# Density, mean nearest-neighbour distance and maximum zone-centre phonon frequency without LO shift of crystals of two elements

For 12 crystals of two elements, the density, mean nearest-neighbour distance and maximum zone-centre phonon frequency without LO shift were calculated with Tersoff, using LAMMPS, and are listed in the table. Unlike the other columns, the mean atomic mass is taken from the formula, not calculated.

```
crystal	density (g/cm³)	mean nearest-neighbour distance (Å)	max. phonon at Γ, no LO shift (cm⁻¹)	mean atomic mass (u)
GaAs (zinc blende)	5.32	2.4477	349.3	72
GaAs (wurtzite)	5.32	2.4477	349.4	72
SiGe5 (P-3m1)	4.89	2.4227	427.3	65
SiGe3 (P-3m1)	4.66	2.4122	428.8	61
Si3Ge (P2_1/m)	3.16	2.3662	527.8	39
Si3Ge (R3m)	3.16	2.3640	517.7	39
Si3Ge (Pmn2_1)	3.16	2.3628	524.4	39
Si5Ge (I-4m2)	2.89	2.3616	525.5	36
Si5Ge (P3m1)	2.89	2.3588	524.8	36
Si7Ge (Pm)	2.75	2.3561	529.9	34
Si11Ge (C2)	2.61	2.3556	532.6	32
SiO2 (P6_222)	2.33	1.6379	1241.4	20
```

The mean density is 3.35 g/cm³ among the 9 crystals that contain germanium and 4.32 g/cm³ among those that do not.